We calculate the work function and density of states near the Fermi level of 9 films with (111) faces with r2SCAN, using GPAW 26.7.0, and collect the results in the table below. We relax the crystal structures with PBEsol before these calculations.

```
crystal	crystal structure	film	work function (eV)	DOS within 0.2 eV of the Fermi level (states/eV per atom)
Ag(111)	fcc	18.7 Å	4.4	0.262
Li3As(111)	Cu3Au type	11.4 Å	3.8	0.401
SrBi3(111)	Cu3Au type	14.4 Å	3.6	0.572
Co(111)	–	8 Å, Co at the surface	5.2	0.703
Pd2Ir3(111)	–	11 Å, Pd at the surface	5.0	0.928
Ir(111)	fcc	19.9 Å	5.5	0.999
Nb(111)	bcc	7.6 Å	3.7	1.017
Ni2Au(111)	–	7 Å, Ni at the surface	4.7	1.597
Mo(111)	bcc	3.6 Å	4.1	1.782
```

Ir(111) shows the largest work function in the table, at 5.5 eV, while SrBi3(111) has the smallest, at 3.6 eV. The work function does not follow the density of states near the Fermi level in any clear way here. A nearly equal density of states near the Fermi level (0.999 states/eV per atom for Ir(111), 1.017 states/eV per atom for Nb(111)) does not bring a similar work function here, since the values are 5.5 eV and 3.7 eV.